The values in this table are volume per atom and density for 8 crystals of space group P4mm, calculated in ABINIT 10.8.3 at the PBE level. The mean atomic mass in the table is not a calculated result. It follows directly from the formula.

| crystal | mean atomic mass (u) | volume per atom (Å³) | density (g/cm³) |
|---|---|---|---|
| CsRbICl | 95.2 | 50.57 | 3.126 |
| PbTiO3 | 60.6 | 14.03 | 7.172 |
| Ba2HfTiO6 | 59.7 | 14.08 | 7.040 |
| Ti2CdN2 | 47.2 | 16.61 | 4.721 |
| SrSc2Si2 | 46.7 | 31.75 | 2.444 |
| YSc2InN4 | 43.7 | 12.80 | 5.670 |
| Ba2SrTi3O9 | 43.3 | 13.00 | 5.532 |
| SrTiO3 | 36.7 | 12.29 | 4.957 |

The volume per atom is largest for CsRbICl, with 50.57 Å³, and smallest for SrTiO3, with 12.29 Å³. The mean atomic mass and the volume per atom broadly move together here. A higher mean atomic mass usually means a larger volume per atom, though not in every case. PbTiO3 goes against this. Its mean atomic mass is higher than that of SrSc2Si2 (60.6 u against 46.7 u), yet its volume per atom is smaller (14.03 Å³ against 31.75 Å³).

Keep in mind that volumes from PBE tend to be slightly larger than measured, which makes the densities slightly too low. Keep in mind that these results say nothing about whether each crystal can be made. Some of them exist only on paper.